Calculated values of minimum direct gap, maximum zone-centre phonon frequency without LO shift and minimum optical phonon frequency for crystals that contain lithium

Calculations with WC, performed in SIESTA, yield the minimum direct gap, maximum zone-centre phonon frequency without LO shift and minimum optical phonon frequency of the 9 crystals that contain lithium listed below.

<table>
<tr><th>crystal</th><th>structure</th><th>minimum direct gap (eV)</th><th>max. phonon at Γ, no LO shift (cm⁻¹)</th><th>min. optical phonon at Γ (cm⁻¹)</th></tr>
<tr><td>Li2AuAsS4</td><td>P-42m</td><td>0.36</td><td>393.23</td><td>12.4</td></tr>
<tr><td>LiNbO3</td><td>R3c</td><td>3.32</td><td>873.82</td><td>147.9</td></tr>
<tr><td>Li4AsH</td><td>I4_1/a</td><td>1.34</td><td>956.43</td><td>69.3</td></tr>
<tr><td>Li2O</td><td>antifluorite</td><td>5.00</td><td>538.32</td><td>426.1</td></tr>
<tr><td>CaLiSb</td><td>P4/nmm</td><td>0.85</td><td>393.60</td><td>79.2</td></tr>
<tr><td>LiAlO2</td><td>R-3m</td><td>6.27</td><td>723.72</td><td>268.9</td></tr>
<tr><td>BaLi2O2</td><td>I4_1/amd</td><td>2.65</td><td>740.32</td><td>-60.4</td></tr>
<tr><td>Li2CN2</td><td>I4/mmm</td><td>3.87</td><td>2039.93</td><td>286.4</td></tr>
<tr><td>NaLiS2</td><td>P6_3/mmc</td><td>0.84</td><td>463.85</td><td>-25.8</td></tr>
</table>

The largest minimum direct gap in the table belongs to LiAlO2, with 6.27 eV, and the smallest to Li2AuAsS4, with 0.36 eV. Crystals with a higher minimum optical phonon frequency tend to have a larger minimum direct gap as well. A counterexample is provided by Li2AuAsS4 and BaLi2O2. The minimum optical phonon frequency is 12.4 cm⁻¹ for Li2AuAsS4 and -60.4 cm⁻¹ for BaLi2O2, so that of Li2AuAsS4 is higher. The minimum direct gap is 0.36 eV for Li2AuAsS4 and 2.65 eV for BaLi2O2, so that of Li2AuAsS4 is smaller. A mean minimum direct gap of 4.31 eV is found for the 4 crystals that contain oxygen, and one of 1.45 eV for the rest. Negative values among the phonon frequencies in the table stand for imaginary frequencies, and these mark the structure as unstable in its present form.